### Minimum direct gaps calculated for crystals of space group Cm that contain germanium

Calculated values of the minimum direct gaps for 6 crystals of space group Cm that contain germanium are summarized below. The calculations used PBE0 as implemented in VASP. Prior to these calculations, the structures were relaxed with r2SCAN. The mean atomic mass needs no calculation, since it follows from the chemical formula alone.

| crystal | mean atomic mass (u) | minimum direct gap (eV) |
|---|---|---|
| Ge3SnTe4 | 105.88 | 1.437 |
| Hf2GeSnO8 | 56.36 | 5.235 |
| Si3Ge5 | 55.93 | 1.508 |
| ZrHf2GeO8 | 54.07 | 6.321 |
| Hf2TiGeO8 | 50.46 | 5.439 |
| Zr2TiGeO8 | 35.91 | 5.916 |

Of all entries, ZrHf2GeO8 shows the largest minimum direct gap and Ge3SnTe4 the smallest, at 6.321 eV and 1.437 eV respectively. A higher mean atomic mass is mostly accompanied by a smaller minimum direct gap in this set, though not in every case.

Hf2GeSnO8 runs against this trend. Its mean atomic mass is higher than that of Si3Ge5 (56.36 u against 55.93 u), yet its minimum direct gap is larger (5.235 eV against 1.508 eV). For Hf2GeSnO8 and Si3Ge5, the mean atomic mass is nearly the same, 56.36 u and 55.93 u, whereas the minimum direct gap differs clearly, 5.235 eV compared with 1.508 eV.